## Calculated mean nearest-neighbour distance and shear modulus for crystals that contain gallium

For 9 crystals that contain gallium, the table gives the mean nearest-neighbour distance and shear modulus as calculated with PBE in the unnamed code.

| crystal | mean nearest-neighbour distance (Å) | shear modulus (GPa) |
|---|---|---|
| AlGaAg2Se4 (I-4) | 2.492 | 18 |
| Ca3Al2GaSb (Imm2) | 2.868 | 27 |
| Ga4SbAsP2 (R3m) | 2.438 | 37 |
| Ga3AlAs4 (P-4m2) | 2.484 | 41 |
| GaInN2 (P-4m2) | 2.039 | 72 |
| AlGa3O6 (Cm) | 1.852 | 77 |
| Ga6PN5 (P31m) | 2.006 | 88 |
| YSc4GaN6 (C2) | 2.227 | 119 |
| ScAl3Ga2N6 (C2/m) | 2.052 | 155 |

Looking at the mean nearest-neighbour distance column, the largest value belongs to Ca3Al2GaSb (2.868 Å) and the smallest to AlGa3O6 (1.852 Å). On the whole, the mean nearest-neighbour distance is smaller where the shear modulus is higher.

The tendency does not hold for ScAl3Ga2N6 and AlGa3O6: ScAl3Ga2N6 has the higher shear modulus, 155 GPa against 77 GPa, but a larger mean nearest-neighbour distance, 2.052 Å against 1.852 Å. Another case to look at is YSc4GaN6 compared with GaInN2. Although YSc4GaN6 has the higher shear modulus of the two, at 119 GPa against 72 GPa, its mean nearest-neighbour distance is larger: 2.227 Å for YSc4GaN6, 2.039 Å for GaInN2.